The distance to the site's neighbours and change in volume per atom given here for 11 point defects in crystals that contain carbon came from SevenNet-0 calculations run in SevenNet.

| crystal | crystal structure | defect | mean distance to neighbours (Å) | change in volume (%) |
|---|---|---|---|---|
| Si5GeC4 | Cm | Ga-doped, cell of 30 atoms | 2.0041 | 0.8 |
| TaNbC2 | P-6m2 | B-doped, cell of 32 atoms | 2.3604 | 0.7 |
| YC2 | I4/mmm | N-doped, cell of 24 atoms | 1.2921 | -1.2 |
| Hf6C5 | C2/m | 6.67% Cl | 2.4782 | 1.2 |
| SiC | P6_3mc | Sb-doped, cell of 48 atoms | 2.0685 | 2.3 |
| Ti5CN4 | R-3m | 8.33% O | 2.1280 | -0.2 |
| SiC5 | P3m1 | N-doped, +0.75% biaxial strain in the (0001) plane, cell of 54 atoms | 1.6491 | -0.5 |
| TaNbC | P2/m | Hf-doped, cell of 24 atoms | 2.2472 | 0.8 |
| NiCO3 | R-3c | Cu-doped, cell of 40 atoms | 2.1015 | 0.0 |
| K2CaC2O6 | R-3m | Na-doped, cell of 44 atoms | 2.9701 | -0.5 |
| ZrTa2C3 | P-3m1 | V-doped, cell of 24 atoms | 2.2624 | -2.3 |

Of all entries, Na-doped K2CaC2O6 had the largest distance to the site's neighbours, at 2.9701 Å, and N-doped YC2 the smallest, at 1.2921 Å. Knowing the distance to the site's neighbours of a crystal here gave no clear indication of its change in volume per atom. With almost equal distances to the site's neighbours, 2.2472 Å for Hf-doped TaNbC and 2.2624 Å for V-doped ZrTa2C3, the two crystals still differed clearly in change in volume per atom: 0.8 % against -2.3 %.